# Table of volume per atom and density, crystals of space group Fm-3m

Calculations with PBEsol in VASP were carried out for 10 crystals of space group Fm-3m. The table gives the resulting volume per atom and density. The mean atomic mass listed in the table is not a calculated result. It follows directly from the chemical formula.

| crystal | mean atomic mass (u) | volume per atom (Å³) | density (g/cm³) |
|---|---|---|---|
| VW3 | 150.62 | 15.0 | 16.7 |
| Ta3Os | 183.27 | 16.4 | 18.5 |
| Rb2KGaF6 | 39.37 | 17.0 | 3.8 |
| ScAg3 | 92.14 | 17.7 | 8.6 |
| NaHg3 | 156.19 | 23.3 | 11.1 |
| GaSn3 | 106.46 | 24.0 | 7.4 |
| Cs3SbF6 | 63.45 | 24.3 | 4.3 |
| Na3Ga | 34.67 | 26.6 | 2.2 |
| CaSiI6 | 103.70 | 47.2 | 3.6 |
| CsBa3 | 136.22 | 65.5 | 3.5 |

The volume per atom ranges from 15.0 Å³ for VW3 to 65.5 Å³ for CsBa3. On the whole, the density is lower where the volume per atom is larger, though the tendency is not strict. NaHg3 and Rb2KGaF6 run against this tendency. NaHg3 has the larger volume per atom of the two (23.3 Å³ against 17.0 Å³), yet its density is higher (11.1 g/cm³ against 3.8 g/cm³). NaHg3 has more room per atom than Rb2KGaF6, yet it is denser. The reason is the average atomic mass, 156.19 u for NaHg3 and 39.37 u for Rb2KGaF6, which outweighs the difference in volume.